**Crystals of space group P2/c and their calculated band gap, formation energy and lattice parameter a**

Gathered in the table are 10 crystals of space group P2/c, together with their band gap, formation energy and lattice parameter a as calculated with VASP 6.6.1 using PBE+D3(BJ). Mean atomic masses are included for reference and follow from the formulas rather than from any calculation.

```
crystal,band gap (eV),formation energy (eV/atom),a (Å),mean atomic mass (u)
HfI4,2.0,-1.24,7.1562,137.22
ZrI4,1.7,-1.25,7.1659,119.76
ZrBr4,2.7,-1.64,6.6823,82.17
TiBr4,1.7,-1.40,6.4681,73.50
ZrPtS4,0.9,-0.97,5.6821,69.09
HfVS4,0.0,-1.26,5.6221,59.61
SnCl4,2.3,-1.02,6.3507,52.10
ZrCl4,3.6,-1.92,6.3237,46.60
TiCl4,2.4,-1.65,6.1098,37.93
Zn2SO4,2.5,-1.19,5.5181,32.40
```

The data suggest that the lattice parameter a is generally larger in crystals whose mean atomic mass is higher. One departure from the trend concerns ZrPtS4 and SnCl4. Although the mean atomic mass of ZrPtS4 is higher, at 69.09 u compared with 52.10 u, its lattice parameter a is smaller, 5.6821 Å against 6.3507 Å.